## Results for crystals of space group Cmcm: Debye temperature and formation energy

Here we turn to 13 crystals of space group Cmcm. Their Debye temperature and formation energy, as listed in the table, come from calculations with PET-OMat-S performed in UPET. Only the mean atomic mass is independent of the calculations. It is obtained from the formula of each crystal.

```
crystal   elastic Debye temperature (K)  mean atomic mass (u)  formation energy (eV/atom)
HgPdSi2                          136.36                 90.80                        0.01
Na9Ga4                           179.02                 37.37                       -0.01
CaSi6                            489.88                 29.80                       -0.05
FeNi6Pt                          419.04                 75.39                       -0.07
AlCoRu                           392.20                 62.33                       -0.20
CrHSe2                           269.73                 52.74                       -0.29
Li2NiAs2                         319.85                 44.48                       -0.46
Pt3Si2                           304.14                128.28                       -0.67
ScHf3N                           308.62                118.89                       -0.71
ScZrHf2N                         327.30                101.43                       -0.73
ScZr3N                           373.76                 66.53                       -0.73
Zr3BiN                           279.12                 99.33                       -0.91
Zr3Te2Se                         316.10                101.31                       -0.96
```

The highest Debye temperature in the table, 489.88 K, belongs to CaSi6, whereas HgPdSi2 has the lowest, 136.36 K. Across these crystals, Debye temperature and mean atomic mass appear to vary independently of one another.